Below are 7 crystals that contain tantalum with their density, minimum direct gap and volume per atom, as calculated in GPAW 26.7.0 with PBE.

```
crystal	density (g/cm³)	minimum direct gap (eV)	volume per atom (Å³)
TaInSn2O6 (P4/mmm)	7.45	1.79	14.0
Na3TaNb2O9 (P-3m1)	5.12	2.02	12.5
TaTlPb2O6 (Fm-3m)	10.00	2.09	14.9
Na2TaNbO6 (P4mm)	5.45	2.54	12.7
TaPbSbO6 (F-43m)	7.99	2.67	14.0
YTaSi2O8 (I-4m2)	5.54	3.51	11.3
LaTiTaO6 (P312)	6.19	3.55	13.8
```

On the whole, the density and the volume per atom go up together: a higher density tends to come with a larger volume per atom. YTaSi2O8 and Na3TaNb2O9 do not follow this. The density of YTaSi2O8 is higher (5.54 g/cm³ versus 5.12 g/cm³), but its volume per atom of 11.3 Å³ is smaller than the 12.5 Å³ of Na3TaNb2O9.

To get the density, take the mean atomic mass in u, divide it by the volume per atom in Å³, and multiply by 1.6605. The result is in g/cm³. The density ranges from 5.12 g/cm³ for Na3TaNb2O9 up to 10.00 g/cm³ for TaTlPb2O6.